# Results for carbon vacancies in crystals that contain carbon: maximum shift of a host atom, outward shift of the neighbours and defect formation energy

The maximum shift of a host atom, outward shift of the neighbours and defect formation energy of 10 carbon vacancies in crystals that contain carbon were computed in UPET at the PET-OMAD-S level and are listed here.

```
crystal,crystal structure,defect,max. shift of a host atom (Å),mean outward shift of neighbours (Å),defect formation energy (eV)
ZnAl3C3,R3m,"C vacancy (next to 3 Al and 3 Zn), cell of 27 atoms",0.220,0.209,-1.292
TaNb2C3,I4/mmm,"C vacancy (next to 5 Nb and 1 Ta), cell of 29 atoms",0.129,0.096,-0.039
Ta3NbC4,Cmmm,"C vacancy (next to 1 Nb and 5 Ta), cell of 31 atoms",0.092,0.072,0.364
Zr4TiC5,C2/m,"C vacancy (next to 2 Ti and 4 Zr), cell of 29 atoms",0.169,0.114,0.800
TaSiC2,P6_3mc,"C vacancy (4-fold site), cell of 31 atoms",0.200,-0.171,0.838
ZrTa2C3,Immm,"C vacancy (site 2 of 2), cell of 29 atoms",0.104,0.073,0.855
Zr3NbC4,R-3m,"C vacancy (next to 3 Nb and 3 Zr), cell of 31 atoms",0.099,0.075,1.156
Nb4BP2C,P-3m1,"C vacancy, cell of 31 atoms",0.064,0.064,1.402
HfTiCN,R-3m,"C vacancy, cell of 31 atoms",0.079,0.066,1.585
SiC,R3m,"C vacancy (site 5 of 5), cell of 39 atoms",0.080,0.071,3.207
```

The C vacancy in SiC has the highest defect formation energy, 3.207 eV, while the C vacancy in ZnAl3C3 has the lowest, −1.292 eV. In most pairs, the crystal with the larger maximum shift of a host atom has the lower defect formation energy. The tendency fails for the C vacancy in TaSiC2 and the C vacancy in TaNb2C3. Although the C vacancy in TaSiC2 has the larger maximum shift of a host atom, 0.200 Å against 0.129 Å, its defect formation energy of 0.838 eV is higher than the −0.039 eV of the C vacancy in TaNb2C3. The defects carry no charge, and the energies assume exchange of atoms with the pure elements.